## Calculated effective hole mass and minimum direct gap for crystals of four elements

Below are 20 crystals of four elements, each with its effective hole mass and minimum direct gap as calculated with rev-vdW-DF2 in CP2K. All structures were first relaxed with PBEsol. The calculations here then started from them.

| crystal | structure | hole mass (mₑ) | minimum direct gap (eV) |
|---|---|---|---|
| YScNb2O8 | P2 | 2.30 | 3.5 |
| NaLiNb2O6 | R3 | 2.66 | 3.2 |
| CaHfAl2O6 | P4/mmm | 0.82 | 3.0 |
| MgHfAl2O6 | P4/mmm | 1.80 | 2.9 |
| BaHfAl2O6 | P4/mmm | 2.04 | 2.6 |
| MgScSe2I | I-4m2 | 1.21 | 1.6 |
| Ba2ScNbO6 | Pmm2 | 1.70 | 1.4 |
| LuAlGa2S6 | R3 | 0.90 | 1.3 |
| Mg3TeSeS | P3m1 | 0.47 | 1.2 |
| Cu8SeSO2 | F-43m | 0.38 | 1.2 |
| AlGaIn3P5 | Imm2 | 0.19 | 1.1 |
| Cd3Pb2SeS4 | Imm2 | 0.87 | 1.1 |
| YSc2Ga2N5 | Immm | 0.41 | 0.9 |
| Al2GaIn3N6 | Cm | 0.38 | 0.9 |
| Mg2Cd3SeS4 | Imm2 | 0.46 | 0.8 |
| YSc2Al2N5 | Immm | 0.40 | 0.8 |
| YSc2InN4 | P2/m | 0.40 | 0.8 |
| Mg2Sn2SeS3 | Pm | 0.33 | 0.7 |
| CdPb3Te2Se2 | R3m | 0.24 | 0.5 |
| MgPb3Te2Se2 | R3m | 0.14 | 0.5 |

Crystals with a larger minimum direct gap mostly have a larger effective hole mass too. Cu8SeSO2 and Mg2Cd3SeS4 go against this. Cu8SeSO2 has the larger minimum direct gap, 1.2 eV to 0.8 eV, while its effective hole mass of 0.38 mₑ is smaller than the 0.46 mₑ of Mg2Cd3SeS4. Averaged over the 7 crystals that contain oxygen, the minimum direct gap is 2.5 eV. Over the remaining ones it is 0.9 eV.